The table lists the minimum direct gap and effective electron mass of 6 crystals that contain oxygen, calculated with SG4 in VASP. Before these calculations, the structures were relaxed using r2SCAN. The column of mean atomic mass is taken from the formula alone.

```
crystal     structure  minimum direct gap (eV)  mean atomic mass (u)  electron mass (mₑ)
HfGeN2O            Cc                      3.5                  59.0               0.700
ScIn2Cu3O6       C2/m                      1.1                  46.8               0.619
AlIn2Cu3O6       C2/m                      0.8                  45.3               0.533
MgTiO3            R3c                      3.6                  24.0               1.895
GaIn2Cu3O6       C2/m                      0.5                  48.8               0.478
Ba2Sr2P2O      I4/mmm                      0.6                  75.4               0.207
```

Broadly, minimum direct gap and effective electron mass rise together, so a larger minimum direct gap usually means a larger effective electron mass. Ba2Sr2P2O goes against this: its minimum direct gap is larger than that of GaIn2Cu3O6 (0.6 eV against 0.5 eV), yet its effective electron mass is smaller (0.207 mₑ against 0.478 mₑ). The effective electron mass ranges from 0.207 mₑ for Ba2Sr2P2O to 1.895 mₑ for MgTiO3.

Calculations of this kind leave open whether all these crystals can be made. Some are known only on paper.